### Calculated Debye temperature, elastic constant C11 and maximum zone-centre phonon frequency without LO shift of crystals of space group R-3m

Calculations with PET-MAD-S 1.6, run in UPET, supply the Debye temperature, elastic constant C11 and maximum zone-centre phonon frequency without LO shift of the 18 crystals of space group R-3m in the table.

| crystal | elastic Debye temperature (K) | C11 (GPa) | max. phonon at Γ, no LO shift (cm⁻¹) |
|---|---|---|---|
| Si2CN | 983 | 523.7 | 675.51 |
| ScVN2 | 856 | 467.1 | 650.33 |
| Y2Sc2Al3N7 | 775 | 375.7 | 723.03 |
| ScZrN2 | 753 | 416.1 | 581.65 |
| Zr2Nb2CN3 | 615 | 412.9 | 566.86 |
| Ge3Sn3N8 | 602 | 388.6 | 827.96 |
| MgAl | 458 | 90.7 | 312.96 |
| YGaN2 | 446 | 327.2 | 626.21 |
| W2Mo5 | 372 | 328.1 | 202.33 |
| Li4IN | 367 | 69.4 | 660.22 |
| Ti3PtS8 | 326 | 103.8 | 367.15 |
| KLuF4 | 323 | 111.3 | 463.66 |
| NaTlF4 | 277 | 111.1 | 462.52 |
| Ra2SrP2O8 | 261 | 99.8 | 1019.34 |
| In2TeS | 205 | 74.2 | 133.65 |
| K4ZnAs2 | 195 | 32.7 | 334.27 |
| Pb2BrN | 178 | 77.0 | 356.48 |
| MgSn2Bi2 | 175 | 70.7 | 155.48 |

Of all entries, Si2CN shows the highest Debye temperature (983 K), while MgSn2Bi2 shows the lowest (175 K). A higher elastic constant C11 usually goes with a higher Debye temperature, although the trend is not strict. KLuF4 and MgAl run against this trend: KLuF4 has the higher elastic constant C11 (111.3 GPa against 90.7 GPa), yet its Debye temperature is lower, 323 K against 458 K. We also find the reverse behaviour for Ra2SrP2O8 and Li4IN: the elastic constant C11 of Ra2SrP2O8 (99.8 GPa) is higher than that of Li4IN (69.4 GPa), but the Debye temperature of Ra2SrP2O8 (261 K) is lower than that of Li4IN (367 K). Of the crystals in the table, 3 contain scandium. Their mean Debye temperature is 795 K, against 386 K for the remainder.